**Comparison of films that contain oxygen by electron affinity, ionisation energy and maximum atomic spin moment**

For 7 films that contain oxygen, the electron affinity, ionisation energy and maximum atomic spin moment given below were calculated with PBEsol in VASP.

```
crystal              crystal structure                    film  electron affinity (eV)  ionisation energy (eV)  max. spin moment of an atom (μB)
Gd2O3(11-20)                         –  7 Å, Gd at the surface                    1.72                   4.066                              6.78
Mg3Zn5Ni2O10(11-20)                  –  8 Å, Ni at the surface                    5.07                   5.172                              1.44
TaCrO4(100)                     Pmn2_1                   4.5 Å                    5.23                   5.368                              2.95
Gd2SO2(0001)                         –  12 Å, S at the surface                    5.58                   7.260                              6.78
CrO2(001)                     P4_2/mnm                   5.8 Å                    5.60                   6.160                              2.62
MnO2(001)                         Pnma                   4.6 Å                    5.92                   6.420                              2.81
NiWO4(010)                        P2/c                   5.6 Å                    6.57                   7.223                              1.54
```

Ordered by ionisation energy, the crystals fall roughly into the same order of electron affinity. Compared with MnO2(001), Gd2SO2(0001) has a higher ionisation energy (7.260 eV against 6.420 eV) but a smaller electron affinity (5.58 eV against 5.92 eV), contrary to the trend. The lowest ionisation energy, 4.066 eV, belongs to Gd2O3(11-20), and the highest, 7.260 eV, to Gd2SO2(0001).